The table lists the density of states near the Fermi level and degree of spin polarisation near the Fermi level of 7 crystals of space group Fm-3m, calculated with LDA in FLEUR. The geometries used here come from earlier relaxations with r2SCAN.

<table>
<tr><th>crystal</th><th>DOS within 0.2 eV of the Fermi level (states/eV per atom)</th><th>degree of spin polarisation (%)</th></tr>
<tr><td>Ba2TaRuO6</td><td>0.44</td><td>44.96</td></tr>
<tr><td>ZrRuPb2O6</td><td>0.43</td><td>33.48</td></tr>
<tr><td>Ba2FePbO6</td><td>0.27</td><td>62.93</td></tr>
<tr><td>Ba2FeMoO6</td><td>0.20</td><td>99.73</td></tr>
<tr><td>Ba2CoMoO6</td><td>0.45</td><td>98.74</td></tr>
<tr><td>La2TiFeO6</td><td>0.36</td><td>57.55</td></tr>
<tr><td>Ba2MnMoO6</td><td>0.28</td><td>19.86</td></tr>
</table>

Sorting the rows by degree of spin polarisation near the Fermi level leaves the density of states near the Fermi level without any recognisable pattern. The degree of spin polarisation near the Fermi level is highest for Ba2FeMoO6, at 99.73 %, and lowest for Ba2MnMoO6, at 19.86 %. With a degree of spin polarisation near the Fermi level of 99.73 % for Ba2FeMoO6 and 98.74 % for Ba2CoMoO6, the two are close, yet their densities of states near the Fermi level differ: 0.20 states/eV per atom against 0.45 states/eV per atom.

Whether all of these crystals can be made is not shown by such calculations. Some exist only on paper.